## Calculated formation energy and elastic constant C33 for crystals that contain indium

With PET-MAD-S 1.6+D3(BJ) in UPET, the formation energy and elastic constant C33 were calculated for 14 crystals that contain indium. The results are listed in the table.

| crystal | formation energy (eV/atom) | C33 (GPa) |
|---|---|---|
| InAlSb2 (P-4m2) | -0.2039 | 67 |
| Al4GaInAs6 (P3m1) | -0.5095 | 146 |
| YIn2N3 (P-3m1) | -0.7194 | 330 |
| InTe (P-6m2) | -0.4658 | 38 |
| InBiTeSe2 (R3m) | -0.4620 | 42 |
| In2SeS (P6_3mc) | -0.7109 | 44 |
| AlGa4InAs6 (P3m1) | -0.4277 | 144 |
| Al2Ga3InP6 (R3) | -0.5395 | 175 |
| AlGa2InSb4 (P3m1) | -0.1891 | 104 |
| GaIn3Se3S (P3m1) | -0.6810 | 41 |
| Ga7InTe3Se5 (P3m1) | -0.5659 | 38 |
| Al2InAs3 (I-4m2) | -0.5081 | 96 |
| Ga2InSb3 (P3m1) | -0.1809 | 103 |
| GaInS2 (P6_3mc) | -0.7675 | 43 |

YIn2N3 and In2SeS have nearly the same formation energy: -0.7194 eV/atom and -0.7109 eV/atom. Their elastic constant C33 differs clearly, 330 GPa against 44 GPa. For these crystals, the elastic constant C33 cannot be told from the formation energy. No clear relation is found. A mean elastic constant C33 of 41 GPa is obtained for the 4 crystals that contain selenium. The remaining crystals give 125 GPa.